# Crystals that contain hafnium: calculated minimum direct gap, volume per atom and effective electron mass

We calculated the minimum direct gap, volume per atom and effective electron mass of 9 crystals that contain hafnium with SCAN, using VASP 6.6.1, and the results are collected in the following table.

| crystal | minimum direct gap (eV) | volume per atom (Å³) | electron mass (mₑ) |
|---|---|---|---|
| HfSnO4 (Cc) | 4.4 | 28.918 | 0.91 |
| HfSiGeO6 (P2) | 5.1 | 17.884 | 0.62 |
| BaSrZrHfO6 (F-43m) | 4.0 | 14.276 | 0.50 |
| BaSrHf2O6 (P4/mmm) | 4.4 | 14.006 | 0.48 |
| Sr2ZrHfO6 (Fm-3m) | 4.1 | 13.976 | 0.50 |
| HfPbO3 (cubic perovskite) | 2.8 | 13.831 | 0.28 |
| HfO2 (I4_1/amd) | 5.3 | 13.668 | 0.60 |
| MgHfO3 (P4mm) | 3.0 | 13.406 | 0.42 |
| Mg4HfSiO8 (F-43m) | 5.3 | 10.322 | 0.39 |

For most of the crystals, a larger volume per atom goes together with a larger effective electron mass. One departure from the trend involves BaSrHf2O6 and HfO2: BaSrHf2O6 has the larger volume per atom of the two (14.006 Å³ versus 13.668 Å³) but the smaller effective electron mass (0.48 mₑ versus 0.60 mₑ). Despite a similar volume per atom, 13.831 Å³ for HfPbO3 and 13.668 Å³ for HfO2, the two crystals differ considerably in effective electron mass: 0.28 mₑ and 0.60 mₑ. The volume per atom ranges from 10.322 Å³ for Mg4HfSiO8 to 28.918 Å³ for HfSnO4.